The following table contains calculated values: the shear modulus and transverse speed of sound of 8 crystals that contain arsenic, obtained with PET-MAD-S 1.6 in UPET 0.3.1.

| crystal | structure | shear modulus (GPa) | transverse speed of sound (km/s) |
|---|---|---|---|
| Ba4CdSnAs4 | Cm | 18.5 | 1.854 |
| GaAuAsP | R3m | 26.1 | 1.927 |
| Cd2Ge2As3P | C2 | 30.0 | 2.382 |
| Al3InSb2As2 | Pmm2 | 29.4 | 2.564 |
| Al3GaSb2As2 | Cmm2 | 33.2 | 2.768 |
| Al8Sb4As3P | I-4m2 | 33.6 | 2.950 |
| AlGa2AsN2 | C222_1 | 76.0 | 3.817 |
| B4Sb2AsP | P3m1 | 101.6 | 4.377 |

The highest transverse speed of sound is found for B4Sb2AsP and the lowest for Ba4CdSnAs4. As the transverse speed of sound increases, the shear modulus mostly increases too. Compare Al3InSb2As2 with Cd2Ge2As3P. The transverse speed of sound is higher for Al3InSb2As2 (2.564 km/s, against 2.382 km/s), while the shear modulus of Al3InSb2As2 is lower (29.4 GPa, against 30.0 GPa).